**The static permittivity, electronic permittivity and minimum direct gap of crystals of space group I4/mmm**

The 12 crystals of space group I4/mmm in the table below are compared by their static permittivity, electronic permittivity and minimum direct gap. Every entry is a calculated value, obtained with r2SCAN as implemented in the unnamed plane-wave code.

\begin{tabular}{lrrr}
\hline
crystal & static relative permittivity & electronic relative permittivity & minimum direct gap (eV) \\
\hline
BaO2 & 14.0 & 3.36 & 2.7 \\
Cd3Br4F2 & 13.5 & 3.04 & 2.6 \\
Ca2ZnN2 & 14.1 & 5.73 & 1.4 \\
Th2SeN2 & 47.8 & 7.75 & 2.3 \\
Ba2HfO4 & 29.0 & 4.07 & 4.0 \\
Ba2GeO4 & 34.8 & 4.14 & 3.6 \\
Cd2SiO4 & 22.9 & 4.40 & 2.7 \\
PaNa3F8 & 6.1 & 2.19 & 5.0 \\
K2Na3Br5 & 8.1 & 2.59 & 4.8 \\
Ba2ZrO4 & 35.5 & 4.15 & 3.8 \\
Sr2TiO4 & 59.1 & 4.55 & 2.6 \\
SrO2 & 12.3 & 3.10 & 3.5 \\
\hline
\end{tabular}

Of all the entries, Th2SeN2 shows the highest electronic permittivity and PaNa3F8 the lowest: 7.75 against 2.19. A higher static permittivity usually goes along with a higher electronic permittivity, although the pattern is not strict. One departure from the rule concerns Ba2GeO4 and Ca2ZnN2. Although Ba2GeO4 has the higher static permittivity (34.8, compared with 14.1), its electronic permittivity of 4.14 is lower than the 5.73 of Ca2ZnN2.